# Worked example on crystals of space group R-3 that contain oxygen: volume per atom and minimum direct gap

For this exercise, the volume per atom and minimum direct gap of 12 crystals of space group R-3 that contain oxygen were calculated with PBEsol, using VASP, and collected in the table below.

| crystal | volume per atom (Å³) | minimum direct gap (eV) |
|---|---|---|
| LiSbO3 | 11.4 | 3.150 |
| BaSnB2O6 | 13.0 | 4.064 |
| Cd2SiGeO6 | 9.8 | 1.826 |
| Na2SnTeO6 | 11.7 | 1.271 |
| Si3GeO8 | 7.7 | 2.868 |
| Ba2ScBiO6 | 14.6 | 1.888 |
| Na2BiPO6 | 10.7 | 0.637 |
| ScAlIn2O6 | 11.2 | 2.417 |
| ZrCdO3 | 13.2 | 3.304 |
| NaNbO3 | 12.8 | 4.126 |
| TaNbH2O6 | 8.9 | 2.634 |
| Sr2ScBiO6 | 13.8 | 2.152 |

In this set, the minimum direct gap ranged from 0.637 eV for Na2BiPO6 to 4.126 eV for NaNbO3. In this table, the minimum direct gap and the volume per atom showed no clear relation to each other. For the 3 entries that contain bismuth, the mean minimum direct gap came to 1.559 eV, whereas the other entries gave 2.851 eV.

Calculations of this kind did not show whether all of these crystals can be made, and some of them exist only on paper.